Table of ionisation energy and band gap for films with (010) faces

The table lists ionisation energy and band gap for 13 films with (010) faces, calculated with HSE06@PBE in GPAW. Before these calculations, the structures were relaxed with PBE.

```
crystal,crystal structure,film,ionisation energy (eV),band gap (eV)
Al4SbAs3(010),Cm,10.4 Å,5.5,1.31
SiGe(010),Pmm2,"21.8 Å, H-capped",4.8,1.36
ZnCdHgTe3(010),Imm2,11.4 Å,5.5,1.56
Zn3CdHg2Se6(010),Cm,12.7 Å,6.2,1.63
K2Au2GeSe4(010),Fddd,14.0 Å,5.8,2.22
Zr2WO6(010),–,"8 Å, W at the surface",6.1,2.75
BaS2(010),C2/c,4.8 Å,5.9,2.95
NaNO2(010),Imm2,13.7 Å,7.5,3.87
AlH3(010),Pnnm,11.1 Å,6.9,3.93
ZnSiN2(010),Pna2_1,15.8 Å,7.1,3.94
NbBiO4(010),P2/c,11.5 Å,7.8,4.10
Al2O3(010),Pnnm,14.6 Å,8.8,4.94
YTaO4(010),P2/c,16.6 Å,8.8,6.04
```

There is a tendency for the band gap to be larger in crystals whose ionisation energy is higher. Zn3CdHg2Se6(010) and BaS2(010) go against this. The ionisation energy is 6.2 eV for Zn3CdHg2Se6(010) and 5.9 eV for BaS2(010), while the band gap is 1.63 eV for Zn3CdHg2Se6(010) and 2.95 eV for BaS2(010), so Zn3CdHg2Se6(010) has the smaller band gap despite its higher ionisation energy. The band gap ranges from 1.31 eV for Al4SbAs3(010) up to 6.04 eV for YTaO4(010).